Values for electron affinity, minimum direct gap and ionisation energy of 7 films that contain aluminium come from PBEsol+D3(BJ) calculations run in SIESTA 5.4.2. The structures were relaxed with r2SCAN beforehand.

| crystal | crystal structure | film | electron affinity (eV) | minimum direct gap (eV) | ionisation energy (eV) |
|---|---|---|---|---|---|
| Al2CuAsSe2(100) | I-4m2 | 3.9 Å | 3.7 | 0.98 | 4.717 |
| Al2GaInSb2P2(010) | Cm | 4.1 Å | 3.6 | 1.73 | 5.225 |
| AlIn2P2N(11-20) | P3m1 | 3.8 Å | 3.6 | 1.99 | 5.477 |
| Al3GaP2N2(11-20) | P3m1 | 8.7 Å | 4.0 | 1.00 | 5.006 |
| AlGa5N6(10-10) | P31m | 9.5 Å | 3.8 | 2.09 | 5.839 |
| Al2InSb3(100) | Imm2 | 8.9 Å | 3.8 | 1.00 | 4.698 |
| AlIn2Sb3(100) | I-4m2 | 9.1 Å | 3.8 | 0.88 | 4.566 |

Crystals with a higher ionisation energy mostly have a larger minimum direct gap too. One exception is Al2CuAsSe2(100). Its ionisation energy is higher than that of Al2InSb3(100) (4.717 eV vs 4.698 eV), but its minimum direct gap is smaller (0.98 eV vs 1.00 eV). The highest ionisation energy belongs to AlGa5N6(10-10) (5.839 eV) and the lowest to AlIn2Sb3(100) (4.566 eV).